Crystals of space group P-31m: calculated minimum direct gap, lattice parameter c and mean nearest-neighbour distance

The table below lists the calculated minimum direct gap, lattice parameter c and mean nearest-neighbour distance of 9 crystals of space group P-31m. All values were obtained with r2SCAN in the unnamed plane-wave code.

| crystal | minimum direct gap (eV) | c (Å) | mean nearest-neighbour distance (Å) |
|---|---|---|---|
| ZrGe2O6 | 4.3 | 4.58 | 1.915 |
| Li2SnF6 | 6.4 | 4.55 | 1.985 |
| CaSb2O6 | 4.0 | 5.03 | 2.039 |
| SrTa2O6 | 4.9 | 5.31 | 2.051 |
| SrSb2O6 | 4.0 | 5.40 | 2.057 |
| PbSb2O6 | 3.0 | 5.41 | 2.061 |
| BaSb2O6 | 3.9 | 5.81 | 2.077 |
| SrBi2O6 | 2.0 | 5.37 | 2.163 |
| Mg5ZnTe6 | 0.3 | 6.81 | 2.942 |

- The largest minimum direct gap in the table belongs to Li2SnF6 (6.4 eV), and the smallest belongs to Mg5ZnTe6 (0.3 eV).
- The mean nearest-neighbour distance and the minimum direct gap largely run against each other, so a larger mean nearest-neighbour distance mostly comes with a smaller minimum direct gap.
- An exception is Li2SnF6: its mean nearest-neighbour distance is larger than that of ZrGe2O6 (1.985 Å against 1.915 Å), yet its minimum direct gap is larger (6.4 eV against 4.3 eV).